The table below lists the entropy at 298 K, longitudinal speed of sound, elastic constant C11 and Poisson's ratio of 10 crystals that contain hafnium. All values were calculated with PET-OMAD-S in UPET.

| crystal | structure | entropy at 298 K (J/(K·mol of atoms)) | longitudinal speed of sound (km/s) | C11 (GPa) | Poisson's ratio |
|---|---|---|---|---|---|
| HfZn3 | Cu3Au type | 39.31 | 3.816 | 112.69 | 0.22 |
| HfW2 | cubic Laves | 36.36 | 4.373 | 309.23 | 0.33 |
| HfPtGe | half-Heusler | 36.05 | 4.249 | 212.75 | 0.33 |
| HfMo2 | cubic Laves | 34.21 | 4.584 | 238.73 | 0.38 |
| HfSiS | P4/nmm | 25.68 | 5.565 | 243.32 | 0.24 |
| HfCo2Si2 | I4/mmm | 24.38 | 6.020 | 291.54 | 0.27 |
| HfSO | P2_13 | 23.44 | 5.098 | 213.50 | 0.32 |
| Hf4CN3 | Pm-3m | 21.31 | 5.945 | 571.93 | 0.23 |
| HfNb3B8 | P6/mmm | 13.78 | 7.931 | 544.87 | 0.20 |
| Hf3TiH8 | I4/mmm | 13.14 | 4.003 | 160.85 | 0.43 |

Of all crystals in the table, Hf4CN3 has the highest elastic constant C11, at 571.93 GPa, and HfZn3 the lowest, at 112.69 GPa. The longitudinal speed of sound and the elastic constant C11 move mostly in the same direction: a higher longitudinal speed of sound usually goes with a higher elastic constant C11. The longitudinal speed of sound of HfSiS is higher than that of HfW2, 5.565 km/s compared with 4.373 km/s, and still its elastic constant C11 is lower: 243.32 GPa for HfSiS, 309.23 GPa for HfW2. HfCo2Si2 and Hf4CN3 have nearly the same longitudinal speed of sound, 6.020 km/s and 5.945 km/s, but clearly different elastic constant C11: 291.54 GPa against 571.93 GPa.